## Crystals of space group I4/mmm: elastic constant C11, elastic constant C44 and shear modulus from calculation

This table reports the elastic constant C11, elastic constant C44 and shear modulus of 9 crystals of space group I4/mmm, calculated with PET-OMat-S using UPET.

```
crystal	C11 (GPa)	C44 (GPa)	shear modulus (GPa)
CsZr2P2	70.1	7	11
HoRu2Sn2	131.4	16	22
CoIr2Si6	220.6	42	37
Mg2MnNi4RhC2	255.5	75	84
Pt8Si3Ge	351.3	53	58
Zr4CN3	486.5	126	148
Ta2Nb3CN4	487.5	77	126
Hf4CN3	530.0	131	157
Ti4CN3	534.9	166	176
```

Across the table, the elastic constant C11 ranges from 70.1 GPa for CsZr2P2 to 534.9 GPa for Ti4CN3. Moving to entries with a higher elastic constant C11, one usually finds that the shear modulus is higher as well. An exception is Pt8Si3Ge: its elastic constant C11 (351.3 GPa) is higher than that of Mg2MnNi4RhC2 (255.5 GPa), yet its shear modulus, 58 GPa, is lower than that of Mg2MnNi4RhC2 (84 GPa). Splitting the table into the 4 crystals that contain nitrogen and the rest gives mean values of elastic constant C11 of 509.7 GPa and 205.8 GPa, respectively.